# Formation energy and band gap of crystals of space group Immm that contain oxygen

Here are 11 crystals of space group Immm that contain oxygen, and for each one we've got the formation energy and band gap, computed with PBEsol using VASP.

| crystal | formation energy (eV/atom) | band gap (eV) |
|---|---|---|
| PbC3O8 | 0.29 | 0.000 |
| TiNb3O8 | −2.77 | 0.000 |
| BaY2CuO5 | −2.80 | 0.000 |
| HfNb3O8 | −2.84 | 0.000 |
| W3SiO8 | −2.11 | 0.000 |
| W3GeO8 | −1.84 | 0.000 |
| W3SnO8 | −1.82 | 0.000 |
| Sc3Hf2N3O4 | −2.29 | 0.274 |
| K2ZnO2 | −1.20 | 0.520 |
| CuBiO2 | −0.91 | 0.577 |
| Lu2TaNbO8 | −3.17 | 2.358 |

If you try to line up formation energy against band gap here, no pattern really shows up. If you split off the 3 crystals that contain niobium, their average formation energy is −2.93 eV/atom, compared with −1.58 eV/atom for the others.